**Table of electron affinity, band gap and ionisation energy for films that contain antimony**

This table collects calculated electron affinity, band gap and ionisation energy for 10 films that contain antimony. All values come from PBE calculations carried out in CP2K. Structural relaxation had been carried out earlier with PBEsol.

```
crystal            crystal structure                    film  electron affinity (eV)  band gap (eV)  ionisation energy (eV)
Al4GaSb2P3(11-20)                R3m                   4.1 Å                    3.89          1.740                     5.6
Si15Sb2N18(0001)                   –  7 Å, Sb at the surface                    3.75          1.551                     5.3
GaAlSb2(11-20)                  P3m1                   4.3 Å                    3.80          1.403                     5.2
Ga4InSb5(11-20)                  R3m                   4.4 Å                    3.84          0.993                     4.8
Ga3SbAs2(100)                  I-4m2                   4.1 Å                    3.88          0.973                     4.8
Al6SbAs3P2(10-10)               P31m                   6.0 Å                    4.43          0.871                     5.3
ScGe2SbTe5(010)                   Cm                  11.9 Å                    3.94          0.819                     4.8
Al2GaSb3(010)                     Cm                  13.0 Å                    4.08          0.576                     4.7
AlGaInSb3(100)                  Imm2                  11.1 Å                    4.10          0.490                     4.6
Ga3Sb2As(100)                  I-4m2                   8.5 Å                    4.07          0.455                     4.5
```

The electron affinity ranges from 3.75 eV for Si15Sb2N18(0001) to 4.43 eV for Al6SbAs3P2(10-10). Crystals with a larger electron affinity tend to have a smaller band gap, although the relation is not strict. One exception is Al6SbAs3P2(10-10): its electron affinity of 4.43 eV is larger than the 4.07 eV of Ga3Sb2As(100), but its band gap, 0.871 eV, is larger than that of Ga3Sb2As(100), 0.455 eV.